This memo covers 15 crystals of space group P2 that contain oxygen. Their lattice parameter a and lattice parameter b come from PBEsol calculations run in GPAW and are given in the table that follows. These results do not establish that each crystal can be made. Some of them exist only as calculated structures.

| crystal | a (Å) | b (Å) |
|---|---|---|
| TiSiO4 | 5.7927 | 5.3149 |
| Lu2TaNbO8 | 5.0445 | 5.3515 |
| HfTi2GeO8 | 5.3733 | 5.3789 |
| ZrHfTiSiO8 | 5.3823 | 5.4196 |
| Hf2TiGeO8 | 5.4465 | 5.4639 |
| MgTa2SiO8 | 4.5253 | 5.4901 |
| AlCuW2O8 | 4.5509 | 5.5800 |
| HfSiGePbO8 | 4.5268 | 5.6027 |
| MgZnTe2O8 | 4.6987 | 5.6189 |
| La2TaNbO8 | 5.2882 | 5.6664 |
| MgZnMo2O8 | 4.6786 | 5.6996 |
| ZrSiO4 | 5.6121 | 5.7862 |
| InCuW2O8 | 4.7883 | 5.7935 |
| ZnCdW2O8 | 4.8253 | 5.8299 |
| SiGeSnO6 | 5.3909 | 6.0108 |

The largest lattice parameter b in the table belongs to SiGeSnO6, and the smallest lattice parameter b belongs to TiSiO4. In this table, lattice parameter b and lattice parameter a show no clear relation to each other. The 4 crystals that contain titanium have a mean lattice parameter b of 5.3943 Å. The others average 5.6754 Å.